This table reports calculated maximum gap near the Fermi level, change in volume per atom and distance to the site's neighbours for 10 point defects in crystals that contain aluminium. The calculations were made with r2SCAN+D4 in the unnamed plane-wave code.

| crystal | crystal structure | defect | max. gap near the Fermi level (eV) | change in volume (%) | mean distance to neighbours (Å) |
|---|---|---|---|---|---|
| LiAlO2 | P4_12_12 | 6.25% Mg | 5.288 | 1.612 | 1.99 |
| AlN | wurtzite | Ga-doped, cell of 72 atoms | 4.856 | 0.256 | 1.94 |
| LaAlO3 | R-3c | Hg-doped, cell of 70 atoms | 3.687 | 2.980 | 2.14 |
| AlAgO2 | R-3m | Se-doped, cell of 52 atoms | 1.729 | 3.402 | 2.34 |
| Al2GaInN4 | Cm | C-doped, cell of 32 atoms | 1.352 | 0.979 | 2.01 |
| AlIn4As2P3 | R3m | Si-doped, cell of 30 atoms | 0.744 | 0.417 | 2.54 |
| AlGa3In2N6 | P3m1 | O-doped, cell of 36 atoms | 0.642 | 0.699 | 2.05 |
| Al2In2SbAs3 | Pmm2 | Te-doped, cell of 32 atoms | 0.614 | 2.181 | 2.81 |
| AlGaIn2P4 | Pm | 25% Si | 0.592 | 2.523 | 2.52 |
| AlGa2SbAs2 | P3m1 | 5.56% Zn | 0.220 | -0.320 | 2.51 |

Te-doped Al2In2SbAs3 has the largest distance to the site's neighbours in the table, at 2.81 Å, while Ga-doped AlN has the smallest, at 1.94 Å. A larger distance to the site's neighbours usually goes with a smaller maximum gap near the Fermi level in this table. The tendency does not hold for Hg-doped LaAlO3 and C-doped Al2GaInN4. The distance to the site's neighbours is 2.14 Å for Hg-doped LaAlO3 and 2.01 Å for C-doped Al2GaInN4, so it is larger for Hg-doped LaAlO3, whereas the maximum gap near the Fermi level of Hg-doped LaAlO3 (3.687 eV) is larger than that of C-doped Al2GaInN4 (1.352 eV). Averaged over the 3 crystals that contain arsenic, the distance to the site's neighbours is 2.62 Å. For the rest of the table, the mean is 2.14 Å. Although the distance to the site's neighbours is almost equal for LiAlO2 with 6.25% Mg (1.99 Å) and C-doped Al2GaInN4 (2.01 Å), the maximum gap near the Fermi level is 5.288 eV for LiAlO2 with 6.25% Mg and 1.352 eV for C-doped Al2GaInN4.